# Product of resistivity and mean free path, linear thermal expansion coefficient at 300 K and Drude plasma energy of crystals of the CsCl type: calculated values

The table lists the product of resistivity and mean free path, linear thermal expansion coefficient at 300 K and Drude plasma energy of 6 crystals of the CsCl type, as calculated at the LDA level with VASP.

```
crystal,resistivity × mean free path (×10⁻¹⁶ Ω m²),linear thermal expansion at 300 K (×10⁻⁶/K),Drude plasma energy (eV)
AlNi,7.1,11.5,7.4
MgRh,7.6,11.3,7.1
InRh,11.6,10.7,5.1
AlCo,16.1,8.8,4.2
AlRh,16.6,8.3,5.0
AlIr,22.9,7.5,4.4
```

Among the crystals listed, the linear thermal expansion coefficient at 300 K is largest for AlNi, at 11.5 ×10⁻⁶/K, and smallest for AlIr, at 7.5 ×10⁻⁶/K. When sorted by the product of resistivity and mean free path, the crystals appear in exactly the reverse order to that obtained by sorting by the linear thermal expansion coefficient at 300 K, without exception. In the series AlCo 8.8 ×10⁻⁶/K, AlRh 8.3 ×10⁻⁶/K, AlIr 7.5 ×10⁻⁶/K, where a single element is replaced by the next element down its group, the linear thermal expansion coefficient at 300 K falls at each step.